Films with (11-20) faces that contain phosphorus and their minimum direct gap and ionisation energy

Below are the minimum direct gap and ionisation energy of 8 films with (11-20) faces that contain phosphorus. All values come from PBE+D3 calculations run in CP2K. Relaxation of the structures had been done with PBE before this step.

| crystal | crystal structure | film | minimum direct gap (eV) | ionisation energy (eV) |
|---|---|---|---|---|
| Al3Ga2As2P3(11-20) | R3m | 7.9 Å | 1.55 | 5.533 |
| K4ZnP2(11-20) | R-3m | 11.3 Å | 0.54 | 2.705 |
| GaInSbP(11-20) | R3m | 6.4 Å | 0.33 | 4.923 |
| Li3P(11-20) | P6_3/mmc | 4.2 Å | 0.90 | 3.246 |
| In2PN(11-20) | P3m1 | 3.9 Å | 1.65 | 5.451 |
| Al2Ga3As3P2(11-20) | R3m | 8.0 Å | 1.55 | 5.306 |
| Ga2AsP(11-20) | R3m | 6.0 Å | 0.66 | 5.253 |
| CaGa2P2(11-20) | P6_3/mmc | 3.9 Å | 0.69 | 3.825 |

At 5.533 eV, the ionisation energy of Al3Ga2As2P3(11-20) is the highest in the set, while K4ZnP2(11-20) comes lowest with 2.705 eV. Where the minimum direct gap is larger, the ionisation energy is usually higher too. The trend does not hold for Li3P(11-20) and GaInSbP(11-20). Although Li3P(11-20) has the larger minimum direct gap (0.90 eV against 0.33 eV), its ionisation energy is lower: 3.246 eV against 4.923 eV. Averaged over the 3 crystals that contain arsenic, the ionisation energy is 5.364 eV, compared with 4.030 eV for all others.